## Calculated energy above the bulk and minimum direct gap of single layers

This section reports the energy above the bulk and minimum direct gap of 8 single layers. The values were calculated with Quantum ESPRESSO, using PBE+D3(BJ).

```
crystal      energy above the bulk (J/m²)  minimum direct gap (eV)
InBi2Sb3Te9                          0.48                      0.8
Bi2Sb4Te9                            0.45                      1.0
Bi4Te5Se                             0.45                      1.3
Bi4Se5S                              0.39                      1.4
GeSn3Se8                             0.39                      0.5
Si2CO2                               0.37                      2.7
Ga3InSe4                             0.30                      1.9
In4Se3S                              0.30                      1.8
```

The 3 crystals that contain tellurium have a mean energy above the bulk of 0.46 J/m², against 0.35 J/m² for the rest. In general, the energy above the bulk is lower where the minimum direct gap is larger. A counterexample is Bi2Sb4Te9, whose minimum direct gap (1.0 eV) is larger than that of GeSn3Se8 (0.5 eV) but whose energy above the bulk (0.45 J/m²) is higher than the value for GeSn3Se8 (0.39 J/m²).